**Calculated band gaps of crystals of space group I-42m that contain tellurium**

For 14 crystals of space group I-42m that contain tellurium, the table gives the band gaps. These are calculated values, obtained with HSE06 in the unnamed plane-wave code. Before these calculations, the structures were relaxed with a different method, r2SCAN. The mean atomic mass is fixed by the composition, so it is given here without any calculation.

| crystal | mean atomic mass (u) | band gap (eV) |
|---|---|---|
| Mg2AlCuTe4 | 81.19 | 2.495 |
| Zn4TeSe2S | 72.39 | 2.421 |
| Zn2AlCuTe4 | 91.46 | 2.188 |
| BaNa2SiTe4 | 90.22 | 1.786 |
| CdAg2SiTe4 | 108.33 | 1.077 |
| LiGa2CuTe4 | 90.04 | 1.005 |
| AlAgHg2Te4 | 130.80 | 0.918 |
| MgAg2SnTe4 | 108.64 | 0.821 |
| NaGa2CuTe4 | 92.05 | 0.713 |
| CdAg2SnTe4 | 119.66 | 0.570 |
| CdAg2GeTe4 | 113.90 | 0.530 |
| Ga2InCuTe4 | 103.53 | 0.000 |
| Ga2TlCuTe4 | 114.72 | 0.000 |
| ZnAu2SnTe4 | 136.05 | 0.000 |

The series CdAg2SiTe4 1.077 eV, CdAg2GeTe4 0.530 eV, CdAg2SnTe4 0.570 eV differs in one element only, taken from successive rows of one group. The band gap shows no steady trend along it. If we compare two crystals, the one with the higher mean atomic mass will in most cases have the smaller band gap.

AlAgHg2Te4 and Ga2InCuTe4 go against this. Although AlAgHg2Te4 has the higher mean atomic mass of the two (130.80 u and 103.53 u), its band gap of 0.918 eV is larger than the 0.000 eV of Ga2InCuTe4. With mean atomic masses of 91.46 u and 92.05 u, Zn2AlCuTe4 and NaGa2CuTe4 are almost alike in this respect, yet the band gap is 2.188 eV for the one and 0.713 eV for the other.